## Results for films with (010) faces: ionisation energy, electron affinity and band gap

For 10 films with (010) faces, the ionisation energy, electron affinity and band gap were calculated with HSE06@PBE, using GPAW 26.7.0. The values are collected below. All structures used here come from an earlier relaxation with PBEsol.

```
crystal           crystal structure    film  ionisation energy (eV)  electron affinity (eV)  band gap (eV)
ZrHfO4(010)                      Pc  15.1 Å                    8.23                   2.918          5.314
LaSbO4(010)                    Pbcn   6.5 Å                    6.63                   2.241          4.392
Al3Ga2As2P3(010)                 Cm   7.8 Å                    5.88                   3.956          1.929
AlGaIn3P5(010)                   Cm   6.0 Å                    5.77                   4.601          1.168
GaAlAs2(010)                     Cm  10.0 Å                    5.66                   3.690          1.966
GaInAsP(010)                     Pm   6.1 Å                    5.53                   4.443          1.090
Ge5Te3S2(010)                    Cm   8.0 Å                    4.98                   3.793          1.187
RbBSe3(010)                  P2_1/c  12.3 Å                    4.37                   1.746          2.628
SrCa3O4(010)                   C2/m   5.2 Å                    4.37                   1.590          2.779
TaNO(010)                    P2_1/c   7.5 Å                    3.96                   2.241          1.724
```

The electron affinity ranges from 1.590 eV for SrCa3O4(010) up to 4.601 eV for AlGaIn3P5(010). The band gap and the electron affinity tend to run against each other. A larger band gap usually comes with a smaller electron affinity. Compare ZrHfO4(010) and RbBSe3(010): the band gap is 5.314 eV for ZrHfO4(010) and 2.628 eV for RbBSe3(010), while the electron affinity is 2.918 eV and 1.746 eV. So here the larger band gap goes with the larger electron affinity. The mean electron affinity is 4.172 eV for the 4 crystals that contain gallium and 2.421 eV for those that do not.